The table lists the band gaps of 13 crystals that contain gallium, as calculated with revPBE in GPAW. The crystal structures had been relaxed with PBE before these calculations were made. The values of mean atomic mass were obtained from the formula, not from the calculations.

| crystal | structure | band gap (eV) | mean atomic mass (u) |
|---|---|---|---|
| Mn6GaInC2 | P4/mmm | 0.0 | 53.8 |
| TaGaGeC | R3m | 0.0 | 83.8 |
| GaCuSi | P4_2/mmc | 0.0 | 53.8 |
| YAl2Ga4SbN8 | I-4m2 | 0.0 | 41.0 |
| AlGaCoRu | P4mm | 0.0 | 64.2 |
| Y3GaIn2N6 | P4mm | 0.4 | 54.2 |
| Ga2Tl2Te3Se | Cmcm | 0.6 | 126.2 |
| GaInP2 | P3m1 | 0.6 | 61.6 |
| GaHgS2Cl | P2/m | 0.7 | 74.0 |
| GaCdS2Cl | P2/m | 0.8 | 56.3 |
| AlGaInN3 | P3m1 | 1.3 | 42.3 |
| GaP | wurtzite | 1.4 | 50.3 |
| GaN | wurtzite | 1.8 | 41.9 |

No clear relation between the mean atomic mass and the band gap is seen in this table.

Measured band gaps are usually larger than those calculated with revPBE.